# Mean nearest-neighbour distance and formation energy of selected crystals that contain iridium

The table lists the mean nearest-neighbour distance and formation energy of 7 crystals that contain iridium, calculated with PBE in GPAW.

```
crystal     structure  mean nearest-neighbour distance (Å)  formation energy (eV/atom)
VNiIr2Si4      P4/mmm                                 2.53                       -0.32
Al5CuIr         P-6m2                                 2.65                       -0.19
LaIr2As2       P4/nmm                                 2.65                       -0.77
TaVIr2         P4/mmm                                 2.69                       -0.53
BaZrIr6Si4     P6/mmm                                 2.57                       -0.60
Pd2PtIrSi4         Pm                                 2.44                       -0.62
CoIrSiGe         P2_1                                 2.40                       -0.35
```

The extremes of formation energy are Al5CuIr with -0.19 eV/atom and LaIr2As2 with -0.77 eV/atom. No consistent trend connects the mean nearest-neighbour distance with the formation energy in the table.